The table lists the maximum zone-centre phonon frequency without LO shift, density and mean nearest-neighbour distance of 7 crystals of space group P-43m, calculated with r2SCAN in the unnamed plane-wave code.

| crystal | max. phonon at Γ, no LO shift (cm⁻¹) | density (g/cm³) | mean nearest-neighbour distance (Å) |
|---|---|---|---|
| Fe7RhRe4Si4 | 336.7 | 11.536 | 2.47 |
| In3BN4 | 689.2 | 6.832 | 1.84 |
| InB3As4 | 601.5 | 5.411 | 2.21 |
| AlB3As4 | 642.0 | 4.663 | 2.16 |
| Be4Se3O | 657.1 | 4.248 | 1.95 |
| Mg3ZnTe4 | 275.1 | 4.149 | 2.72 |
| Na3CuBr4 | 184.8 | 3.004 | 2.61 |

Of all entries, In3BN4 has the highest maximum zone-centre phonon frequency without LO shift (689.2 cm⁻¹) and Na3CuBr4 the lowest (184.8 cm⁻¹). The mean nearest-neighbour distance and the maximum zone-centre phonon frequency without LO shift tend to move in opposite directions: a larger mean nearest-neighbour distance usually goes with a lower maximum zone-centre phonon frequency without LO shift. Compare Mg3ZnTe4 and Na3CuBr4: the mean nearest-neighbour distance is 2.72 Å for Mg3ZnTe4 and 2.61 Å for Na3CuBr4, while the maximum zone-centre phonon frequency without LO shift is 275.1 cm⁻¹ and 184.8 cm⁻¹. So the crystal with the larger mean nearest-neighbour distance here has the higher maximum zone-centre phonon frequency without LO shift.